Density and volume per atom for a set of crystals of space group P-6m2 that contain nitrogen

I run LDA calculations in CP2K 2026.2 for 11 crystals of space group P-6m2 that contain nitrogen, and the table shows the resulting density and volume per atom. I include the mean atomic mass for comparison, but it comes straight from the formula, not from the calculations.

```
crystal,density (g/cm³),mean atomic mass (u),volume per atom (Å³)
Ga2BrN,4.77,58.34,20.293
GaBAsN,4.54,42.37,15.478
AlIn5N6,6.32,57.09,14.999
InB3P2N2,3.43,29.65,14.360
CdSiN2,5.05,42.13,13.847
GaB3P2N2,3.03,24.01,13.180
Ti4Al2CN,4.37,33.93,12.883
AlB3P2N2,2.43,18.67,12.762
AlB2PN2,2.36,17.93,12.633
Sc3GaN4,4.38,32.58,12.345
ZnSiN2,4.50,30.37,11.198
```

Ga2BrN has the largest volume per atom in the table, 20.293 Å³, and ZnSiN2 the smallest, 11.198 Å³. As a rule, though not a strict one, a crystal with a higher mean atomic mass also has a larger volume per atom. Against this tendency, Ti4Al2CN has a higher mean atomic mass than InB3P2N2 (33.93 u against 29.65 u) and yet a smaller volume per atom (12.883 Å³ against 14.360 Å³). Sc3GaN4 and GaB3P2N2 break the trend too: Sc3GaN4 has the higher mean atomic mass (32.58 u against 24.01 u), yet its volume per atom of 12.345 Å³ is smaller than the 13.180 Å³ of GaB3P2N2. With one element going down a group (AlB3P2N2 12.762 Å³, GaB3P2N2 13.180 Å³, InB3P2N2 14.360 Å³), the volume per atom rises step by step.